For this exercise I calculated the mean nearest-neighbour distance and density of 10 crystals that contain oxygen with r2SCAN, running the unnamed code, and collected the results in the table below. Unlike the other columns, the mean atomic mass needs no calculation beyond the formula.

| crystal | mean nearest-neighbour distance (Å) | density (g/cm³) | mean atomic mass (u) |
|---|---|---|---|
| BaAgO2 (P4/mmm) | 2.31 | 6.9 | 69 |
| Sr2ZrHfO6 (P4/mcc) | 2.19 | 6.5 | 54 |
| ZrO2 (rutile) | 2.10 | 5.3 | 41 |
| BaZrGa2O6 (P4/mmm) | 2.06 | 6.8 | 46 |
| MgZrO3 (Imma) | 2.04 | 4.6 | 33 |
| ZnCdSb2O7 (Imma) | 2.01 | 6.7 | 48 |
| Ta3NbO8 (Cm) | 1.96 | 8.1 | 64 |
| Zn4SiGeSn2O12 (R3) | 1.90 | 6.5 | 40 |
| AgTcO4 (I4_1/a) | 1.85 | 5.5 | 45 |
| SiO2 (P1) | 1.61 | 2.0 | 20 |

On the whole, density rises with mean atomic mass in this table, though not in every case. Compare Sr2ZrHfO6 with BaZrGa2O6: with mean atomic mass values of 54 u and 46 u, the mean atomic mass of Sr2ZrHfO6 is higher. Its density, however, is lower, at 6.5 g/cm³ against 6.8 g/cm³. Although the atoms of Sr2ZrHfO6 are heavier, it is the less dense of the two. Its volume per atom is 13.8 Å³, compared with 11.3 Å³ for BaZrGa2O6, and that extra room is the whole reason. The density ranges from 2.0 g/cm³ for SiO2 up to 8.1 g/cm³ for Ta3NbO8. Whether all of these crystals can be made is not something these calculations show. Some of them exist only on paper.